# Overview of elastic constant C13 and elastic constant C44 for crystals that contain sulfur

For 8 crystals that contain sulfur we calculated the elastic constant C13 and elastic constant C44 with PBEsol in Quantum ESPRESSO, and the results are in the table below.

```
crystal	C13 (GPa)	C44 (GPa)
BaNa4S2Cl2 (P4/mmm)	14.56	4.53
CaYSbS (P4/mmm)	19.59	29.57
NaNbS2 (P6_3/mmc)	39.44	43.53
ZnBeS2 (I-42d)	66.66	62.73
CaAl2S4 (I-4)	22.33	19.78
Cd3Te2S (P3m1)	31.97	12.33
SrCa2S3 (P-3m1)	38.08	47.32
Zn3SeS2 (I-4m2)	61.83	44.55
```

On the whole, the elastic constant C13 and the elastic constant C44 go up together: a higher elastic constant C13 tends to come with a higher elastic constant C44. Cd3Te2S and CaYSbS do not follow this. The elastic constant C13 of Cd3Te2S is higher (31.97 GPa versus 19.59 GPa), but its elastic constant C44 of 12.33 GPa is lower than the 29.57 GPa of CaYSbS. ZnBeS2 comes out with the highest elastic constant C44, at 62.73 GPa, while BaNa4S2Cl2 has the lowest elastic constant C44, at 4.53 GPa.